**Calculated maximum atomic spin moment and maximum gap near the Fermi level of point defects in crystals that contain gallium**

The table lists the maximum atomic spin moment and maximum gap near the Fermi level of 10 point defects in crystals that contain gallium, which I calculated with PW91 in GPAW. The crystal structures had been relaxed with PBE before these calculations.

| crystal | crystal structure | defect | max. spin moment of an atom (μB) | max. gap near the Fermi level (eV) |
|---|---|---|---|---|
| GaP | zinc blende | H interstitial, cell of 33 atoms | 0.11 | 1.07 |
| AlGa3O6 | R3 | Ga vacancy (site 3 of 3), cell of 39 atoms | 0.29 | 2.86 |
| Al2GaInO6 | R3 | Ga vacancy, cell of 39 atoms | 0.27 | 2.96 |
| Al3GaB2N6 | Cm | Al vacancy (site 2 of 3), cell of 35 atoms | 0.27 | 2.14 |
| Ga3AlN4 | Cm | Ga vacancy (site 3 of 6), cell of 31 atoms | 0.26 | 0.95 |
| AlGa2N3 | P6_3mc | Pb-doped, cell of 36 atoms | 0.12 | 1.18 |
| AlGaSbAs | R3m | Al-on-As antisite, cell of 28 atoms | 0.00 | 0.56 |
| Al3GaO6 | R-3 | Al vacancy (site 2 of 2), cell of 39 atoms | 0.30 | 3.95 |
| GaAlN2 | Pmc2_1 | Ga vacancy, cell of 31 atoms | 0.23 | 2.22 |
| Al3Ga2InN6 | Cm | Ga vacancy (site 2 of 2), cell of 35 atoms | 0.22 | 1.36 |

Most crystals with a larger maximum gap near the Fermi level also have a larger maximum atomic spin moment. An exception to this tendency: Pb-doped AlGa2N3 has a maximum gap near the Fermi level of 1.18 eV, above the 0.95 eV of the Ga vacancy in Ga3AlN4, but its maximum atomic spin moment (0.12 μB) is smaller than that of the Ga vacancy in Ga3AlN4 (0.26 μB).

Of all entries, the Al vacancy in Al3GaO6 shows the largest maximum atomic spin moment, at 0.30 μB, while the smallest maximum atomic spin moment belongs to the Al-on-As antisite in AlGaSbAs, at 0.00 μB. Taking the 3 crystals that contain oxygen separately, I get a mean maximum atomic spin moment of 0.29 μB. The other crystals average 0.17 μB.